Table of substitution energy and density of states near the Fermi level for nitrogen-doped crystals that contain carbon

The table below lists the substitution energy and density of states near the Fermi level of 14 nitrogen-doped crystals that contain carbon, all calculated with PBEsol in VASP.

| crystal | crystal structure | defect | substitution energy (eV) | DOS within 0.4 eV of the Fermi level (states/eV per atom) |
|---|---|---|---|---|
| ScCrC2 | P6_3/mmc | N-doped, cell of 32 atoms | −0.502 | 0.49 |
| GeSn2C | Pmn2_1 | N-doped, cell of 32 atoms | −0.906 | 0.15 |
| Si4Ge3Sn4C5 | Pm | N-doped, cell of 32 atoms | −0.987 | 0.17 |
| Ta2NbC3 | I4/mmm | N-doped, cell of 30 atoms | −1.116 | 0.33 |
| Ta2C | CdI2 type | N-doped, cell of 27 atoms | −1.198 | 0.28 |
| WC | WC type | N-doped, cell of 36 atoms | −1.295 | 0.12 |
| NbSi4C5 | Imm2 | N-doped, cell of 50 atoms | −1.371 | 0.22 |
| HfTa2C3 | P-3m1 | N-doped, cell of 24 atoms | −1.520 | 0.28 |
| MoSi3C4 | P3m1 | N-doped, cell of 32 atoms | −1.538 | 0.27 |
| Hf2MoSiC4 | P3m1 | N-doped, cell of 32 atoms | −1.832 | 0.30 |
| NbVC2 | P-6m2 | N-doped, cell of 36 atoms | −2.388 | 0.79 |
| HfC | rock salt | N-doped, cell of 32 atoms | −2.411 | 0.15 |
| TiC | rock salt | N-doped, cell of 32 atoms | −2.418 | 0.17 |
| Mg2Ag2CO | R3m | N-doped, −0.8% biaxial strain in the (0001) plane, cell of 24 atoms | −2.871 | 0.27 |

No clear connection between the substitution energy and the density of states near the Fermi level can be seen among these crystals. All defects considered here are neutral. Their energies are given for atoms exchanged with the pure elements.